In the table, 17 single layers appear with their maximum atomic spin moment and mean nearest-neighbour distance. Each value was calculated with rev-vdW-DF2 in VASP.

```
crystal     max. spin moment of an atom (μB)  mean nearest-neighbour distance (Å)
Cr2Br3Cl3                                2.9                               2.4064
Fe2TeSe                                  1.8                               2.4323
MnPtS4                                   2.9                               2.3508
Mn2P2Te3S3                               4.0                               2.3160
V2NiO6                                   1.5                               1.7307
LiFeI4                                   3.4                               2.7730
FeBr2                                    3.5                               2.6021
NiCl2                                    1.4                               2.3841
NiSnBr6                                  1.3                               2.5543
HfVSe4                                   1.2                               2.5588
VAgP2Se6                                 1.9                               2.3233
MnFeCl4                                  4.4                               2.4794
CoAs2PCl2                                1.5                               2.2281
AlFeCl2O2                                3.7                               2.0525
CoSnCl6                                  2.5                               2.4199
CoI2O8                                   0.1                               1.8274
LiAgReI6                                 2.2                               2.7927
```

In this set, the mean nearest-neighbour distance ranged from 1.7307 Å for V2NiO6 to 2.7927 Å for LiAgReI6. We found no clear connection between mean nearest-neighbour distance and maximum atomic spin moment among these crystals. A useful comparison was that of Mn2P2Te3S3 with VAgP2Se6. Their mean nearest-neighbour distances of 2.3160 Å and 2.3233 Å were almost equal, while their maximum atomic spin moments of 4.0 μB and 1.9 μB were not.